# Notes on sheets that contain iodine: band gap, effective electron mass, effective hole mass and energy above the bulk

The table lists 10 sheets that contain iodine with their band gap, effective electron mass, effective hole mass and energy above the bulk. All values were calculated with r2SCAN+D3(BJ) in VASP.

| crystal | form | band gap (eV) | electron mass (mₑ) | hole mass (mₑ) | energy above the bulk (J/m²) |
|---|---|---|---|---|---|
| SbI3 | single layer | 2.5 | 0.43 | 1.4 | 0.2 |
| BiTeI | 3 layers | 1.0 | 0.32 | 0.9 | 0.3 |
| CdI2 | 2 layers | 2.8 | 0.46 | 0.6 | 0.2 |
| BiI3 | single layer | 2.9 | 0.44 | 1.6 | 0.2 |
| ZrIN | single layer | 1.8 | 0.30 | 0.3 | 0.2 |
| HgI2 | 3 layers | 1.7 | 0.26 | 0.6 | 0.2 |
| CuI | 5 layers | 2.2 | 0.24 | 0.5 | 0.3 |
| MgI2 | 2 layers | 4.2 | 0.40 | 0.7 | 0.2 |
| Hg3AsSe3SI | 2 layers | 1.5 | 0.27 | 0.5 | 0.4 |
| PbI2 | single layer | 3.0 | 0.28 | 1.2 | 0.2 |

- Crystals with a larger band gap tend to have a lower energy above the bulk. The rule is not strict.
- Not every pair follows this. CuI has a band gap of 2.2 eV, and HgI2 one of 1.7 eV. The energy above the bulk of CuI is higher, however, at 0.3 J/m² compared with 0.2 J/m².
- The band gap spans a range from 1.0 eV for BiTeI to 4.2 eV for MgI2.